### Net spin moments per atom for a set of crystals of space group Pmmm that contain oxygen

Using Quantum ESPRESSO 7.5 with PBE, we calculated the net spin moments per atom of 16 crystals of space group Pmmm that contain oxygen. Here are the numbers. The mean atomic mass needs no calculation of this kind, since the formula fixes it.

| crystal | mean atomic mass (u) | net moment per atom (μB) |
|---|---|---|
| LiScMn2O4 | 28.22 | 0.00 |
| CoNiO2 | 37.41 | 0.00 |
| MgFeO2 | 28.04 | 0.00 |
| HfTi2NbO8 | 41.26 | 0.03 |
| MnCdO2 | 49.84 | 0.00 |
| NbV2MoO8 | 34.89 | 0.33 |
| TiNbV2O8 | 30.89 | 0.23 |
| VMn3O8 | 28.65 | 0.31 |
| HfTi2VO8 | 37.76 | 0.08 |
| V3WO8 | 38.72 | 0.35 |
| NbV2WO8 | 42.22 | 0.30 |
| CdCoO2 | 50.84 | 0.00 |
| TaNbV2O8 | 41.98 | 0.29 |
| HfTi2TaO8 | 48.60 | 0.05 |
| TiNbMo2O8 | 38.39 | 0.04 |
| BaSrCoNiO5 | 46.95 | 0.49 |

For this set of crystals, knowing the net spin moment per atom tells us little about the mean atomic mass. Among the 7 crystals that contain vanadium, the mean net spin moment per atom comes to 0.27 μB. The other crystals reach a mean of 0.07 μB.